Below are the Grüneisen parameter, heat capacity at 300 K, entropy at 298 K and elastic constant C12 of 10 elemental crystals. Each value comes from a PBE calculation carried out in VASP 6.6.1.

| crystal | Grüneisen parameter at 300 K | isobaric heat capacity at 300 K (J/(K·mol of atoms)) | entropy at 298 K (J/(K·mol of atoms)) | C12 (GPa) |
|---|---|---|---|---|
| Li (fcc) | 0.852 | 24 | 26.8 | 12.9 |
| Li (hcp) | 0.824 | 24 | 27.0 | 16.2 |
| Ge (diamond) | 0.814 | 23 | 33.1 | 37.5 |
| Si (diamond) | 0.480 | 20 | 19.5 | 56.8 |
| Cu (fcc) | 2.062 | 25 | 33.2 | 122.0 |
| Au (fcc) | 3.402 | 26 | 51.0 | 132.9 |
| Pd (fcc) | 2.258 | 26 | 38.1 | 152.1 |
| Ta (bcc) | 1.843 | 26 | 42.0 | 161.9 |
| Rh (fcc) | 2.343 | 25 | 32.7 | 180.1 |
| Os (hcp) | 2.229 | 24 | 32.9 | 231.4 |

The elastic constant C12 ranges from 12.9 GPa for Li (fcc) up to 231.4 GPa for Os. The elastic constant C12 and the Grüneisen parameter largely go together: a higher elastic constant C12 usually comes with a larger Grüneisen parameter. One exception is Si, which has a higher elastic constant C12 than Li (fcc) (56.8 GPa against 12.9 GPa) but a smaller Grüneisen parameter (0.480 against 0.852). The comparison of Os and Au gives one more exception, because Os has the higher elastic constant C12 (231.4 GPa against 132.9 GPa) and still a Grüneisen parameter that is smaller, namely 2.229 for Os compared with 3.402 for Au.